Maximum gap near the Fermi level, maximum atomic spin moment and change in volume per atom for a set of point defects in crystals that contain oxygen

For this exercise we computed the maximum gap near the Fermi level, maximum atomic spin moment and change in volume per atom of 6 point defects in crystals that contain oxygen with PBEsol, using ABINIT 10.8.3, and collected the results in the following table.

| crystal | crystal structure | defect | max. gap near the Fermi level (eV) | max. spin moment of an atom (μB) | change in volume (%) |
|---|---|---|---|---|---|
| HfTiO4 | C2 | 25% F | 3.170 | 0.80 | 4.625 |
| HfSiO4 | F-43m | Ga-doped, cell of 24 atoms | 4.658 | 0.09 | 4.261 |
| SiO2 | rutile | 25% N | 3.636 | 0.69 | 3.611 |
| NbPO5 | P4/nmm | Hf-doped, cell of 28 atoms | 2.995 | 0.29 | 1.110 |
| HfSnO4 | Cmmm | 25% N, −0.8% biaxial strain in the (010) plane | 1.079 | 0.38 | 0.447 |
| TiSnO4 | Cmmm | V-doped, cell of 24 atoms | 1.141 | 0.87 | −0.709 |

On the whole, the change in volume per atom rises along with the maximum gap near the Fermi level: where the maximum gap near the Fermi level is larger, the change in volume per atom is usually larger too. You can see an exception in Ga-doped HfSiO4 and HfTiO4 with 25% F: Ga-doped HfSiO4 has the larger maximum gap near the Fermi level of the two, 4.658 eV compared with 3.170 eV, and still its change in volume per atom (4.261 %) is smaller than that of HfTiO4 with 25% F (4.625 %). As for the change in volume per atom, the two ends of the range are marked by HfTiO4 with 25% F with 4.625 % and by V-doped TiSnO4 with −0.709 %.